**Crystals that contain carbon: mean nearest-neighbour distance and density of states near the Fermi level**

We calculated the mean nearest-neighbour distance and density of states near the Fermi level of 9 crystals that contain carbon. The method was r2SCAN, and the program was VASP 6.6.1. The column for mean atomic mass needs no calculation. The formula of each crystal determines it.

<table>
<tr><th>crystal</th><th>mean nearest-neighbour distance (Å)</th><th>mean atomic mass (u)</th><th>DOS within 0.2 eV of the Fermi level (states/eV per atom)</th></tr>
<tr><td>TaNbWC3 (P3m1)</td><td>2.2058</td><td>82.29</td><td>0.4</td></tr>
<tr><td>ZrTa4C5 (R-3m)</td><td>2.2433</td><td>87.51</td><td>0.3</td></tr>
<tr><td>TaWC2 (Pmm2)</td><td>2.2164</td><td>97.20</td><td>0.6</td></tr>
<tr><td>TaVC (P-3m1)</td><td>2.1131</td><td>81.30</td><td>0.3</td></tr>
<tr><td>Ta2MoC3 (P-3m1)</td><td>2.2131</td><td>82.31</td><td>0.4</td></tr>
<tr><td>HfTi2MoC4 (P2/m)</td><td>2.1834</td><td>52.28</td><td>0.4</td></tr>
<tr><td>SnC (Pmma)</td><td>2.0415</td><td>65.36</td><td>0.3</td></tr>
<tr><td>Ni3HgC (Pm-3m)</td><td>2.0846</td><td>77.74</td><td>0.8</td></tr>
<tr><td>Ta2CrC3 (P-3m1)</td><td>2.1761</td><td>74.99</td><td>0.2</td></tr>
</table>

The mean nearest-neighbour distance of ZrTa4C5 is the largest in this set, at 2.2433 Å. At the other end, SnC has a mean nearest-neighbour distance of 2.0415 Å. The mean nearest-neighbour distance generally increases with the mean atomic mass. This holds for most, though not necessarily all, of the crystals. The trend does not hold for Ni3HgC and HfTi2MoC4. Ni3HgC has a higher mean atomic mass than HfTi2MoC4 (77.74 u and 52.28 u). Its mean nearest-neighbour distance of 2.0846 Å is still smaller than the 2.1834 Å of HfTi2MoC4.